## Results for crystals that contain cobalt: Fermi velocity, mean nearest-neighbour distance and degree of spin polarisation near the Fermi level

Listed below are 7 crystals that contain cobalt together with their Fermi velocity, mean nearest-neighbour distance and degree of spin polarisation near the Fermi level, as obtained from calculations with LDA in VASP.

```
crystal     structure  mean Fermi velocity (×10⁵ m/s)  mean nearest-neighbour distance (Å)  degree of spin polarisation (%)
In2CoNi        P4/mmm                           4.117                                 2.65                              3.0
CoPt             R-3m                           3.922                                 2.60                             58.5
CoNiGe2        P4/mmm                           3.733                                 2.48                             17.6
Co2Pd       CdI2 type                           3.693                                 2.43                             55.2
Fe3Co            R-3m                           3.236                                 2.39                              0.9
Co2Si    antifluorite                           3.070                                 2.24                             17.4
Co2NiCu            Cm                           2.143                                 2.39                             67.1
```

The Fermi velocity and the mean nearest-neighbour distance show a broad tendency to go together. Crystals with a higher Fermi velocity mostly also have a larger mean nearest-neighbour distance. The trend does not hold for all pairs. The Fermi velocity of Co2Si is higher than that of Co2NiCu (3.070 ×10⁵ m/s against 2.143 ×10⁵ m/s), but its mean nearest-neighbour distance is smaller (2.24 Å against 2.39 Å). The crystals In2CoNi and Co2Si mark the two ends of the range in mean nearest-neighbour distance, with 2.65 Å and 2.24 Å, respectively.